**Results for crystals that contain indium: entropy at 298 K, longitudinal speed of sound and mean nearest-neighbour distance**

Below are 11 crystals that contain indium. For each, the entropy at 298 K, longitudinal speed of sound and mean nearest-neighbour distance were calculated with PET-OMAD-S, using UPET 0.3.1.

```
crystal    structure  entropy at 298 K (J/(K·mol of atoms))  longitudinal speed of sound (km/s)  mean nearest-neighbour distance (Å)
GaIn2Sb3       I-4m2                                  42.85                                 3.6                               2.7429
AlIn4Sb5       I-4m2                                  42.73                                 3.6                               2.7773
Lu3InN         Pm-3m                                  37.34                                 4.1                               2.5088
GaIn3As3P        R3m                                  36.43                                 4.2                               2.5472
Al3InSb4       P-43m                                  35.69                                 4.2                               2.6879
TaInNi2      Heusler                                  38.04                                 4.6                               2.6408
Al2InAs3        P3m1                                  32.30                                 4.8                               2.4827
ScAl2In       P4/mmm                                  29.83                                 5.4                               2.9672
AlGaInP3        Imm2                                  27.58                                 5.7                               2.3980
Sc6InSnC2      Fm-3m                                  25.54                                 6.7                               2.4313
InBN2          I-42d                                  13.31                                 7.6                               1.7480
```

The mean nearest-neighbour distance and the entropy at 298 K tend to rise together. Where the mean nearest-neighbour distance is larger, the entropy at 298 K is mostly higher too. Not every pair follows this. ScAl2In has a mean nearest-neighbour distance of 2.9672 Å, and Lu3InN one of 2.5088 Å. The entropy at 298 K of ScAl2In is lower, however, at 29.83 J/(K·mol of atoms) compared with 37.34 J/(K·mol of atoms).